### Poisson's ratio and heat capacity at 300 K for a set of crystals that contain tellurium

Calculated values of Poisson's ratio and heat capacity at 300 K are reported here for 10 crystals that contain tellurium. All calculations used LDA as implemented in Quantum ESPRESSO.

| crystal | structure | Poisson's ratio | isobaric heat capacity at 300 K (J/(K·mol of atoms)) |
|---|---|---|---|
| ZnTe | zinc blende | 0.3020 | 24.1 |
| BaTe | rock salt | 0.2713 | 25.0 |
| Ba2TeSe | P4/mmm | 0.2691 | 25.0 |
| SrTe | rock salt | 0.2490 | 24.9 |
| PbTe | rock salt | 0.2487 | 25.4 |
| CaTe | rock salt | 0.2412 | 24.5 |
| Sr4TeS3 | Pm-3m | 0.2403 | 24.4 |
| Be2TeSe | P-4m2 | 0.2255 | 20.1 |
| BeTe | zinc blende | 0.2247 | 20.4 |
| Be2TeS | P-4m2 | 0.2237 | 19.5 |

Crystals with a higher Poisson's ratio tend to have a higher heat capacity at 300 K as well. ZnTe and PbTe do not follow this tendency. ZnTe has the higher Poisson's ratio (0.3020 against 0.2487), but its heat capacity at 300 K is lower (24.1 J/(K·mol of atoms) against 25.4 J/(K·mol of atoms)). The highest heat capacity at 300 K in the table belongs to PbTe (25.4 J/(K·mol of atoms)), the lowest to Be2TeS (19.5 J/(K·mol of atoms)). The mean heat capacity at 300 K is 20.0 J/(K·mol of atoms) among the 3 crystals that contain beryllium and 24.8 J/(K·mol of atoms) among the rest. Replacing one element by the next member of its group raises the heat capacity at 300 K at each step: CaTe 24.5 J/(K·mol of atoms), SrTe 24.9 J/(K·mol of atoms), BaTe 25.0 J/(K·mol of atoms).